Band gaps for a set of crystals of space group I4/mmm that contain chlorine

FLEUR MaX-R8.1 calculations with PBE gave the band gaps of the 9 crystals of space group I4/mmm that contain chlorine in the table. Relaxation of the structures had been done earlier, with PBEsol. Mean atomic masses come from the chemical formulas, not from the calculations.

| crystal | mean atomic mass (u) | band gap (eV) |
|---|---|---|
| Au3BrCl2 | 123.6 | 0.00 |
| Cu3BrCl2 | 56.9 | 0.36 |
| Ba3In2Cl2O5 | 66.0 | 1.75 |
| Cs2AlInBr2Cl4 | 70.9 | 2.32 |
| K2Na2H3Cl | 20.3 | 2.66 |
| K2Na2HCl3 | 28.9 | 3.99 |
| Na3BrCl2 | 36.6 | 4.73 |
| K3BrCl2 | 44.7 | 4.84 |
| K2Na3Cl5 | 32.4 | 4.97 |

The band gap ranges from 0.00 eV for Au3BrCl2 to 4.97 eV for K2Na3Cl5. Crystals with a larger band gap tend to have a lower mean atomic mass. The tendency fails for K3BrCl2 compared with K2Na2H3Cl. Its band gap is larger (4.84 eV against 2.66 eV), but its mean atomic mass is higher (44.7 u against 20.3 u). Likewise, Cs2AlInBr2Cl4 has a larger band gap than Cu3BrCl2 (2.32 eV vs. 0.36 eV), while its mean atomic mass is higher (70.9 u vs. 56.9 u). Crystals that contain potassium (4 in the table) average 4.12 eV in band gap, while the others average 1.83 eV.